## Point defects in crystals that contain tellurium: change in volume per atom and distance to the site's neighbours

For 16 point defects in crystals that contain tellurium, the change in volume per atom and distance to the site's neighbours given below were calculated with rev-vdW-DF2 using CP2K 2026.2.

| crystal | crystal structure | defect | change in volume (%) | mean distance to neighbours (Å) |
|---|---|---|---|---|
| GaAgTe2 | I-42d | 12.5% Hg | 0.98 | 2.85 |
| ZrTeSe | P-6m2 | 12.5% As | 0.73 | 2.65 |
| ZrPtTeS3 | P3m1 | 16.7% As | 0.59 | 2.50 |
| TiWTe4 | P-6m2 | 25% Bi | 0.32 | 3.09 |
| HfPt3Te4Se4 | P3m1 | I-doped, cell of 36 atoms | 0.16 | 2.76 |
| GeSb2Te4 | R3m | Na-doped, cell of 49 atoms | 0.12 | 3.08 |
| Ge2Sb2Te5 | P-3m1 | Lu-doped, cell of 36 atoms | 0.00 | 3.04 |
| ScInTe3 | Cmc2_1 | Bi-doped, cell of 30 atoms | -0.17 | 3.04 |
| ZrMoTe4 | P-6m2 | 2.78% Br | -0.20 | 2.69 |
| NbWTe2S2 | P-6m2 | 12.5% P | -0.51 | 2.48 |
| ZnCd2Hg2Te5 | R3m | 6.67% Sb | -0.55 | 2.70 |
| Pt3TeSe5 | P3m1 | 5% P | -0.60 | 2.44 |
| In2TeSe | R3m | As-doped, cell of 28 atoms | -1.12 | 2.68 |
| HgCdTe2 | P-4m2 | As-doped, cell of 32 atoms | -1.62 | 2.62 |
| PdPtTe2 | R3m | 12.5% As | -1.95 | 2.47 |
| Cs2Te3 | Cmc2_1 | 8.33% Ba | -2.42 | 3.68 |

Across the table, change in volume per atom does not follow distance to the site's neighbours in any evident way.